Point defects in crystals that contain tantalum: distance to the site's neighbours, substitution energy and change in volume per atom

Below are 9 point defects in crystals that contain tantalum. The distance to the site's neighbours, substitution energy and change in volume per atom in the table come from PET-OMat-S calculations run in UPET.

| crystal | crystal structure | defect | mean distance to neighbours (Å) | substitution energy (eV) | change in volume (%) |
|---|---|---|---|---|---|
| TaCd3 | P4/mmm | Ti-doped, +0.5% biaxial strain in the (001) plane, cell of 32 atoms | 3.0240 | −1.2 | 0.2 |
| Ta3B4 | Immm | Ti-doped, cell of 35 atoms | 2.4445 | −1.0 | −0.4 |
| Sr6TaO8 | Fm-3m | Na-doped, cell of 30 atoms | 2.6228 | −0.7 | −1.9 |
| Ta3Au | Pm-3n | Hf-doped, cell of 32 atoms | 3.0679 | −0.2 | 0.5 |
| Ta | bcc | Fe-doped, cell of 32 atoms | 2.7727 | 0.0 | −1.3 |
| Ta2Si | I4/mcm | Mn-doped, cell of 24 atoms | 2.5894 | 1.2 | 0.0 |
| TaNbN | P31m | C-doped, cell of 27 atoms | 2.1769 | 1.2 | 0.4 |
| TaWMo3P5 | P3m1 | C-doped, cell of 40 atoms | 2.3650 | 2.2 | −1.3 |
| Ta5NbN6 | Cm | Ru-doped, cell of 24 atoms | 2.3209 | 4.0 | 0.6 |

The substitution energy and the distance to the site's neighbours tend to move in opposite directions in this table. Fe-doped Ta has a higher substitution energy than Ti-doped Ta3B4 (0.0 eV vs. −1.0 eV), yet the distance to the site's neighbours of Fe-doped Ta is larger: 2.7727 Å vs. 2.4445 Å. Ru-doped Ta5NbN6 has the highest substitution energy in the table at 4.0 eV, and Ti-doped TaCd3 the lowest substitution energy at −1.2 eV. These are neutral defects, and the energies assume exchange of atoms with the pure elements.